## Point defects in crystals that contain lutetium: calculated outward shift of the neighbours and defect formation energy

Calculations with PET-OMat-S in UPET give the outward shift of the neighbours and defect formation energy listed below for 13 point defects in crystals that contain lutetium.

\begin{tabular}{lrrrr}
\hline
crystal & crystal structure & defect & mean outward shift of neighbours (Å) & defect formation energy (eV) \\
\hline
LuAlNiRe & F-43m & Ni-on-Lu antisite, cell of 32 atoms & -0.22 & -0.54 \\
Lu2MnS4 & spinel & Lu vacancy, cell of 27 atoms & 0.14 & 7.88 \\
LuNiSb & half-Heusler & Sb vacancy, cell of 23 atoms & 0.10 & 4.49 \\
LaLuCO & R3m & C vacancy, cell of 27 atoms & 0.12 & 0.43 \\
LuAsO4 & I4\_1/amd & Lu vacancy, cell of 47 atoms & 0.11 & 15.86 \\
LaLuPt2Bi2 & R3m & Pt vacancy (next to 4 Bi, 1 La and 3 Lu), cell of 23 atoms & -0.05 & 1.84 \\
Lu2TaNbO8 & P2 & Lu vacancy (site 2 of 2), cell of 23 atoms & 0.18 & 14.26 \\
LuCu5 & F-43m & Cu-on-Lu antisite, cell of 24 atoms & -0.07 & 2.42 \\
Lu2AgIrBi2 & R3m & Bi vacancy (4-fold site), cell of 23 atoms & -0.06 & 2.72 \\
La2LuY3O9 & Cm & Y vacancy (site 2 of 3), cell of 29 atoms & 0.25 & 12.20 \\
LuNi4Sn & F-43m & Sn vacancy, cell of 23 atoms & -0.02 & 1.54 \\
ThLuAl6 & P-6m2 & Lu-on-Al antisite (12-fold site), cell of 24 atoms & 0.03 & 0.90 \\
SrLu2O4 & Cmcm & Lu-on-Sr antisite, cell of 28 atoms & -0.21 & 0.18 \\
\hline
\end{tabular}

Of all crystals listed, the Y vacancy in La2LuY3O9 has the largest outward shift of the neighbours (0.25 Å), while the Ni-on-Lu antisite in LuAlNiRe has the smallest (-0.22 Å). In most cases, the crystals with a higher defect formation energy are also those with a larger outward shift of the neighbours. An exception is found in the Bi vacancy in Lu2AgIrBi2 and the C vacancy in LaLuCO: although the defect formation energy of the Bi vacancy in Lu2AgIrBi2 is higher (2.72 eV against 0.43 eV), its outward shift of the neighbours is smaller than that of the C vacancy in LaLuCO (-0.06 Å against 0.12 Å).

All defects considered are neutral. Their energies are given for atoms exchanged with the pure elements.